Molybdenum vacancies, calculated maximum shift of a host atom, defect formation energy and gap between filled and empty levels

Below are maximum shift of a host atom, defect formation energy and gap between filled and empty levels of 6 molybdenum vacancies. We calculated them with VASP at the r2SCAN level.

| crystal | crystal structure | defect | max. shift of a host atom (Å) | defect formation energy (eV) | gap between filled and empty levels (eV) |
|---|---|---|---|---|---|
| WMo2Si6 | C222 | Mo vacancy, cell of 35 atoms | 0.1 | 3.1 | 0.000 |
| MoS2 | – | Mo vacancy, sheet, cell of 35 atoms | 0.1 | 4.6 | 0.270 |
| W2MoS6 | – | Mo vacancy, sheet, cell of 35 atoms | 0.1 | 7.0 | 0.397 |
| MoPO5 | P4/n | Mo vacancy, cell of 27 atoms | 0.2 | 11.1 | 1.256 |
| Ba2ZnMoO6 | Fm-3m | Mo vacancy, cell of 39 atoms | 0.3 | 16.9 | 0.000 |
| K2MoO4 | spinel | Mo vacancy, cell of 27 atoms | 0.5 | 17.1 | 2.386 |

The highest defect formation energy in the table belongs to the Mo vacancy in K2MoO4, at 17.1 eV. The lowest belongs to the Mo vacancy in WMo2Si6, at 3.1 eV. A higher defect formation energy mostly goes with a larger maximum shift of a host atom here. The Mo vacancy in Ba2ZnMoO6 and the Mo vacancy in K2MoO4 have nearly the same defect formation energy, 16.9 eV and 17.1 eV. Their maximum shift of a host atom differs clearly: 0.3 Å against 0.5 Å. We treat the defects as neutral. Defect energies refer to exchange of atoms with the pure elements.